Computed mean nearest-neighbour distance and formation energy of crystals that contain selenium

In MACE, we ran MACE-MPA-0+D3(BJ) calculations on 12 crystals that contain selenium. The table holds the resulting mean nearest-neighbour distance and formation energy.

```
crystal             mean nearest-neighbour distance (Å)  formation energy (eV/atom)
Sr3SeO2 (P-3m1)                                   2.713                     -2.5681
NbCuSe2O7 (Cmcm)                                  1.821                     -1.3903
Mg3Zn2Se5 (I4/mmm)                                2.677                     -0.9805
Al3GaSe6 (R3)                                     2.500                     -0.7258
In2SeS (R3m)                                      2.599                     -0.5456
VCu3Se2S2 (Cmm2)                                  2.274                     -0.5076
InSe (P6_3/mmc)                                   2.660                     -0.5066
Cd2TeSe (R3m)                                     2.705                     -0.4527
In2TeSe (P-3m1)                                   2.751                     -0.3699
SeO3 (Pnma)                                       1.852                     -0.3062
Cu2HgSiSe4 (I-4)                                  2.385                     -0.2535
Tl8TeSe4S3 (P3m1)                                 2.710                     -0.1298
```

If you sort the crystals by formation energy, the mean nearest-neighbour distance column shows no clear pattern.